### Table of elastic constant C33, longitudinal speed of sound and mean nearest-neighbour distance for a set of crystals that contain molybdenum

This table brings together the elastic constant C33, longitudinal speed of sound and mean nearest-neighbour distance of 11 crystals that contain molybdenum. The numbers come from calculations with PBEsol in the unnamed plane-wave code.

```
crystal,C33 (GPa),longitudinal speed of sound (km/s),mean nearest-neighbour distance (Å)
ZrMoN2 (P-3m1),713.64,8.246,2.206
WMo7N8 (P3m1),773.97,8.118,2.132
Zr2Mo3N5 (P-6m2),688.30,7.976,2.185
TiNb2Mo3 (P4/mmm),323.46,5.591,2.744
TiMoGe (P-62m),252.13,5.943,2.577
TaMoSi (P-62m),359.77,6.099,2.545
NbCo6Mo (P-6m2),534.31,6.874,2.454
VMo7 (P4/mmm),478.33,6.592,2.688
Zr3Mo2 (R-3m),234.04,5.009,2.738
CrMo3N4 (P-3m1),813.20,8.872,2.108
TaMoN2 (P6_3/mmc),832.21,7.618,2.184
```

The mean nearest-neighbour distance and the elastic constant C33 pull in opposite directions. A larger mean nearest-neighbour distance usually means a lower elastic constant C33. Compare ZrMoN2 with Zr2Mo3N5: the mean nearest-neighbour distance is larger for ZrMoN2 (2.206 Å against 2.185 Å), while the elastic constant C33 is higher (713.64 GPa against 688.30 GPa). Among these crystals, TiNb2Mo3 has the largest mean nearest-neighbour distance, at 2.744 Å, while CrMo3N4 has the smallest mean nearest-neighbour distance, at 2.108 Å.